Calculated maximum zone-centre phonon frequency without LO shift, formation energy and shear modulus of crystals of space group Pmm2

Unnamed-code calculations with PBE gave the maximum zone-centre phonon frequency without LO shift, formation energy and shear modulus of the 7 crystals of space group Pmm2 in the table.

```
crystal     max. phonon at Γ, no LO shift (cm⁻¹)  formation energy (eV/atom)  shear modulus (GPa)
Pt3Ru5                                       216                       0.054                117.1
ZnAg6Si                                      233                       0.061                 27.4
Mg2CdHgSe4                                   268                      -0.829                 15.1
Co5Rh                                        289                       0.030                101.9
AlGaPN                                       549                      -0.464                 65.2
BaSrZr2O6                                    722                      -3.263                 77.1
SrCaSn2O6                                    724                      -2.109                 64.5
```

On the whole, the maximum zone-centre phonon frequency without LO shift is lower for crystals whose formation energy is higher. An exception: ZnAg6Si has a higher formation energy than Pt3Ru5 (0.061 eV/atom against 0.054 eV/atom), yet its maximum zone-centre phonon frequency without LO shift is higher (233 cm⁻¹ against 216 cm⁻¹). Whether each of these crystals can actually be made is not settled by such calculations, and some are purely hypothetical.